## Calculated electron affinity, ionisation energy and minimum direct gap of films with (11-20) faces that contain arsenic

For 10 films with (11-20) faces that contain arsenic, the table reports the electron affinity, ionisation energy and minimum direct gap as calculated with SCAN in VASP. The geometries rest on a prior relaxation with r2SCAN, a different method from the one used for the values.

```
crystal            crystal structure    film  electron affinity (eV)  ionisation energy (eV)  minimum direct gap (eV)
BaAgAs(11-20)               P6_3/mmc  11.4 Å                     3.3                     3.5                      0.2
KSn2AsBr2(11-20)               P-6m2   8.3 Å                     3.5                     4.3                      0.8
Ga2SbAs(11-20)                  P3m1  10.6 Å                     4.0                     4.9                      0.9
AlGa2Sb2As(11-20)               P3m1   8.5 Å                     4.0                     4.9                      1.1
In2AsP(11-20)                    R3m   6.3 Å                     4.5                     5.3                      1.1
B3AsP2(11-20)                   P3m1   9.8 Å                     4.9                     5.6                      1.1
Al4Sb3As(11-20)                  R3m  10.7 Å                     4.4                     5.1                      1.2
NaBeAs(11-20)               P6_3/mmc   7.6 Å                     2.7                     4.7                      2.0
Al3Ga2As5(11-20)                 R3m   4.0 Å                     3.7                     5.7                      2.2
Al4GaAsP4(11-20)                 R3m   3.9 Å                     3.7                     6.2                      2.5
```

Al4GaAsP4(11-20) shows the largest minimum direct gap in the table, at 2.5 eV, while BaAgAs(11-20) shows the smallest minimum direct gap, at 0.2 eV. The minimum direct gap and the ionisation energy mostly rise together: a larger minimum direct gap usually comes with a higher ionisation energy. One exception involves NaBeAs(11-20) and In2AsP(11-20). The minimum direct gap of NaBeAs(11-20) (2.0 eV) exceeds that of In2AsP(11-20) (1.1 eV), while its ionisation energy (4.7 eV) is lower than that of In2AsP(11-20) (5.3 eV). Averaged over the 4 crystals that contain aluminium, the minimum direct gap is 1.8 eV. The remaining crystals average 1.0 eV.